## Calculation of lattice parameter a and effective electron mass for crystals of space group C2/m that contain oxygen

The lattice parameter a and effective electron mass of 7 crystals of space group C2/m that contain oxygen were obtained from HSE06 calculations performed with the unnamed code and are collected in the table.

```
crystal     a (Å)  electron mass (mₑ)
ScAlIn2O6   9.264                 0.3
ScAlGa2O6   9.057                 0.4
Lu2ScAlO6   9.278                 0.5
La2ScAlO6   9.558                 0.7
La2ScGaO6   9.689                 0.8
Y2ScAlO6    9.324                 0.9
La2ScInO6  10.032                 1.0
```

The extremes of the lattice parameter a are given by La2ScInO6 with 10.032 Å at the upper end and by ScAlGa2O6 with 9.057 Å at the lower end. A tendency is observed for the effective electron mass to be larger where the lattice parameter a is larger. A departure from this tendency is seen for ScAlIn2O6 and ScAlGa2O6. Although the lattice parameter a of ScAlIn2O6 (9.264 Å) is larger than that of ScAlGa2O6 (9.057 Å), its effective electron mass is smaller, at 0.3 mₑ against 0.4 mₑ. In the series La2ScAlO6 9.558 Å, La2ScGaO6 9.689 Å, La2ScInO6 10.032 Å, where a single element is replaced by the next element down its group, the lattice parameter a rises at each step. When the crystals are divided according to whether they contain lanthanum, mean lattice parameters a of 9.760 Å (for the 3 that do) and 9.231 Å (for the others) are found.